Volume per atom and minimum direct gap of crystals that contain tellurium

For 11 crystals that contain tellurium we calculated the volume per atom and minimum direct gap with PBE+D3(BJ), using VASP 6.6.1, and the results are collected in the following table. Note for the mean atomic mass: it comes from the formula alone, not from the calculations.

```
crystal       structure  volume per atom (Å³)  mean atomic mass (u)  minimum direct gap (eV)
BaTe          rock salt                 42.29                132.47                    1.920
MgZn2HgTe4        P-4m2                 31.02                108.26                    0.805
Al2Ga5InTe8        P3m1                 30.66                 96.14                    0.616
ZnSnTeSe            R3m                 29.83                 97.67                    0.741
ZnHg2Te3             C2                 28.83                141.56                    0.748
Sc2HgTe2S2          R3m                 28.25                 87.12                    0.787
Sc2Sb2Te3Se3         Cm                 27.51                 95.31                    0.856
Al8Te2Se3S3        P3m1                 24.63                 50.26                    1.141
W2TeSe3            Imm2                 21.02                122.03                    0.978
Mo2TeSeS2            Cm                 19.32                 77.10                    1.238
MoSnTeO8           P3m1                 16.38                 42.75                    1.536
```

Crystals with a larger volume per atom mostly have a higher mean atomic mass as well. MgZn2HgTe4 and ZnHg2Te3 go against this. Although MgZn2HgTe4 has the larger volume per atom of the two, 31.02 Å³ against 28.83 Å³, its mean atomic mass is lower, 108.26 u against 141.56 u. The volume per atom spans from 16.38 Å³ for MoSnTeO8 to 42.29 Å³ for BaTe.